Calculated density and volume per atom for crystals of two elements

We calculate the density and volume per atom of 10 crystals of two elements with optB88-vdW, running SIESTA, and collect the results in this table. The calculations do not produce the mean atomic mass. We compute it from the formula.

| crystal | density (g/cm³) | volume per atom (Å³) | mean atomic mass (u) |
|---|---|---|---|
| KBr (rock salt) | 2.81 | 35.10 | 59.5 |
| PbCl2 (fluorite) | 5.29 | 29.07 | 92.7 |
| SiSe2 (Cc) | 3.74 | 27.55 | 62.0 |
| LuMg (CsCl type) | 6.61 | 25.02 | 99.6 |
| CuCl (P4/nmm) | 4.28 | 19.21 | 49.5 |
| SrZn5 (P6/mmm) | 6.30 | 18.21 | 69.1 |
| NbAl5 (P6_322) | 3.77 | 16.73 | 38.0 |
| TaGe2 (P6_222) | 10.81 | 16.71 | 108.7 |
| PtSi (P4/nmm) | 12.16 | 15.23 | 111.6 |
| NbN (rock salt) | 8.13 | 10.92 | 53.5 |

The table's largest volume per atom belongs to KBr (35.10 Å³), its smallest to NbN (10.92 Å³). In most cases, a crystal whose volume per atom is larger has a lower density.

Compare LuMg with NbAl5: LuMg has a larger volume per atom (25.02 Å³ against 16.73 Å³), and still its density is higher (6.61 g/cm³ against 3.77 g/cm³). The atoms of LuMg weigh 99.6 u on average, compared with 38.0 u for NbAl5. This heavier mean mass more than offsets the larger volume per atom and makes LuMg the denser of the two. NbAl5 and TaGe2 match closely in volume per atom (16.73 Å³ against 16.71 Å³) and still differ clearly in density (3.77 g/cm³ against 10.81 g/cm³).